Surface energy and work function across films with (110) faces

Unnamed-code calculations at the PBEsol level gave the surface energy and work function of the 14 films with (110) faces listed here.

```
crystal         crystal structure    film  surface energy (J/m²)  work function (eV)
V8Au(110)                  I4/mmm   6.3 Å                   3.31                4.75
Ta2CoRu(110)               P4/mmm   6.4 Å                   2.42                4.57
NiCu(110)                  P4/mmm   8.7 Å                   2.31                5.00
TaAl5Rh4(110)              P4/mmm   8.3 Å                   2.13                4.72
NiPd(110)                  P4/mmm  11.3 Å                   2.09                5.09
AlCoCu(110)                  I4mm  10.0 Å                   2.05                4.81
RuSi(110)               CsCl type  10.3 Å                   1.92                5.01
Y4TaN5(110)                    I4  15.8 Å                   1.90                2.20
Hf2TiC3(110)               I4/mmm   9.0 Å                   1.87                4.15
V2In(110)                  I4/mmm   4.5 Å                   1.81                4.58
GaPt(110)                   P2_13   6.9 Å                   1.34                4.52
MgSc(110)               CsCl type   7.6 Å                   1.17                3.88
Li2CdAg(110)                F-43m   6.9 Å                   0.84                3.68
Sr3Zn4Sb4(110)               Immm   6.6 Å                   0.37                3.17
```

Crystals with a larger work function mostly have a higher surface energy. Compare RuSi(110) and Ta2CoRu(110): the work function is 5.01 eV against 4.57 eV, the surface energy 1.92 J/m² against 2.42 J/m², so RuSi(110) combines a larger work function with a surface energy that is lower. The largest work function belongs to NiPd(110), the smallest to Y4TaN5(110). For V8Au(110) and AlCoCu(110), the work function is close (4.75 eV, 4.81 eV), while the surface energy is not (3.31 J/m², 2.05 J/m²).